**A computational survey of minimum direct gaps in crystals that contain sulfur**

The table lists the minimum direct gaps of 9 crystals that contain sulfur, calculated at the PW91 level with PySCF. All calculations were performed on structures previously relaxed at the PBE+D3(BJ) level. The mean atomic mass is not a computed quantity but follows directly from the chemical formula.

```
crystal	minimum direct gap (eV)	mean atomic mass (u)
HfSeS (P3m1)	1.65	97
Mo2Te2SeS (P3m1)	0.39	93
HfSeS (P2_1/m)	0.80	97
MoSeS (P-3m1)	1.60	69
ZnHg2S3 (C2)	1.33	94
WMoTeS3 (P3m1)	0.71	84
WSeS (P-3m1)	1.75	98
WS2 (R3m)	1.94	83
PtSnS4 (P2/m)	1.05	74
```

The largest minimum direct gap in the table, 1.94 eV, belongs to WS2, and the smallest, 0.39 eV, to Mo2Te2SeS. The present results reveal no clear association between minimum direct gap and mean atomic mass. Separating the 3 crystals that contain molybdenum from the rest gives mean minimum direct gap values of 0.90 eV and 1.42 eV, respectively.